Listed here are 8 crystals with the rock-salt structure with their elastic constant C12, longitudinal speed of sound and volume per atom. The values come from calculations with optB88-vdW, run in CP2K.

| crystal | C12 (GPa) | longitudinal speed of sound (km/s) | volume per atom (Å³) |
|---|---|---|---|
| TiN | 129.57 | 9.94 | 9.60 |
| TiC | 122.13 | 10.09 | 10.21 |
| NbN | 132.82 | 7.67 | 10.97 |
| HfB | 59.59 | 5.13 | 14.12 |
| TaSi | 44.97 | 5.02 | 17.17 |
| LuS | 26.49 | 4.45 | 19.26 |
| CdSe | 37.51 | 3.90 | 23.97 |
| PbSe | 11.82 | 3.26 | 31.00 |

A larger volume per atom goes, on the whole, with a lower longitudinal speed of sound. Compared with TiN, TiC has a larger volume per atom, 10.21 Å³ against 9.60 Å³. Even so, its longitudinal speed of sound of 10.09 km/s is higher than that of TiN, 9.94 km/s. Of the crystals listed, PbSe has the largest volume per atom, 31.00 Å³, and TiN the smallest, 9.60 Å³.